### Crystals of three elements, Young's modulus, mean nearest-neighbour distance, Poisson's ratio and formation energy

For 10 crystals of three elements I computed the Young's modulus, mean nearest-neighbour distance, Poisson's ratio and formation energy using MACE-MPA-0 as implemented in MACE. The values are collected below.

```
crystal          structure  Young's modulus (GPa)  mean nearest-neighbour distance (Å)  Poisson's ratio  formation energy (eV/atom)
GeC3O8                  C2                    152                                1.409            0.140                     −1.1646
CdAl2O4                R3m                    119                                1.925            0.359                     −2.5316
Mg3B2S6               Pnnm                     70                                2.029            0.304                     −0.9521
CoIrRu2               P3m1                    429                                2.601            0.270                      0.0389
SrGeS3    cubic perovskite                     62                                2.607            0.316                     −0.7695
In7As6P                R3m                     57                                2.658            0.327                     −0.2417
Nb2FePt3              R-3m                    274                                2.659            0.283                     −0.3327
TaNbMo2               Cmm2                    219                                2.724            0.360                     −0.0661
CaLi2Si              Pm-3m                     42                                2.731            0.281                     −0.0945
Tl2ICl              P4/mmm                     17                                3.446            0.311                     −0.9315
```

As far as I can tell, the Poisson's ratio and the mean nearest-neighbour distance vary independently in this table. SrGeS3 and Tl2ICl are almost equal in Poisson's ratio, at 0.316 and 0.311. Their mean nearest-neighbour distances, 2.607 Å and 3.446 Å, are not. Of all entries, TaNbMo2 comes out with the highest Poisson's ratio (0.360), while GeC3O8 has the lowest (0.140).